## Densities of states near the Fermi level for a set of crystals that contain iron

We calculated the densities of states near the Fermi level for 12 crystals that contain iron using revPBE in SIESTA, and the results are gathered in the table. The crystal structures were relaxed beforehand with PBEsol, a different method from the one used for the values here. The mean atomic mass is not a calculated result. It follows directly from the chemical formula.

| crystal | structure | mean atomic mass (u) | DOS within 0.2 eV of the Fermi level (states/eV per atom) |
|---|---|---|---|
| Fe2PdPt | Pmmm | 103.3 | 0.63 |
| MnFeNiPt | Pmmm | 91.1 | 1.15 |
| FeCoTeC | Pmn2_1 | 63.6 | 0.59 |
| BiFeO3 | cubic perovskite | 62.6 | 0.49 |
| BiFeO3 | R3m | 62.6 | 0.50 |
| FeNi3 | I4/mmm | 58.0 | 0.96 |
| MnFe3Co2 | P-3m1 | 56.7 | 0.86 |
| Fe3Ni | Cu3Au type | 56.6 | 1.29 |
| Fe4Co | C2/c | 56.5 | 1.31 |
| Mn2Fe5Co | Amm2 | 56.0 | 1.04 |
| Fe2NiSi | F-43m | 49.6 | 0.84 |
| La2TiFeO6 | P4/mmm | 47.8 | 0.39 |

Of all entries, Fe4Co has the highest density of states near the Fermi level (1.31 states/eV per atom) and La2TiFeO6 has the lowest density of states near the Fermi level (0.39 states/eV per atom). There is no clear trend linking the mean atomic mass to the density of states near the Fermi level in this set. Among these crystals, 3 contain oxygen. Their mean density of states near the Fermi level is 0.46 states/eV per atom, while the rest have a mean density of states near the Fermi level of 0.96 states/eV per atom.